**Band gap, electron affinity, surface energy and mean nearest-neighbour distance of films with (001) faces that contain fluorine**

The band gap, electron affinity, surface energy and mean nearest-neighbour distance of 10 films with (001) faces that contain fluorine in this table come from r2SCAN calculations in VASP 6.6.1.

\begin{tabular}{lrrrrrr}
\hline
crystal & crystal structure & film & band gap (eV) & electron affinity (eV) & surface energy (J/m²) & mean nearest-neighbour distance (Å) \\
\hline
NaF(001) & rock salt & 11.4 Å & 6.66 & 0.53 & 0.4 & 2.283 \\
NaBF4(001) & Cmcm & 13.8 Å & 8.91 & 0.86 & 0.2 & 1.548 \\
NaMgF3(001) & Pnma & 10.7 Å & 6.86 & 1.56 & 0.8 & 2.010 \\
MgF2(001) & Pa-3 & 9.9 Å & 6.57 & 2.08 & 1.0 & 1.953 \\
PbF2(001) & P4\_12\_12 & 10.0 Å & 4.45 & 2.19 & 0.4 & 2.318 \\
CaZnF4(001) & I4\_1/a & 5.5 Å & 5.82 & 2.68 & 0.6 & 1.970 \\
ZnF2(001) & rutile & 6.3 Å & 4.47 & 3.79 & 0.8 & 1.924 \\
NaMoF6(001) & Fm-3m & 4.2 Å & 0.69 & 5.33 & 0.1 & 1.928 \\
PdF2(001) & rutile & 3.5 Å & 0.23 & 5.46 & 0.6 & 1.926 \\
NaBiF6(001) & Fm-3m & 8.6 Å & 3.80 & 6.77 & 0.1 & 2.036 \\
\hline
\end{tabular}

Of all crystals here, NaBiF6(001) has the largest electron affinity and NaF(001) the smallest. The electron affinity and the band gap tend to move in opposite directions: a larger electron affinity mostly comes with a smaller band gap. The trend fails for NaBF4(001) against NaF(001). Electron affinity: 0.86 eV and 0.53 eV. Band gap: 8.91 eV and 6.66 eV. So NaBF4(001) has the larger electron affinity, yet its band gap is larger.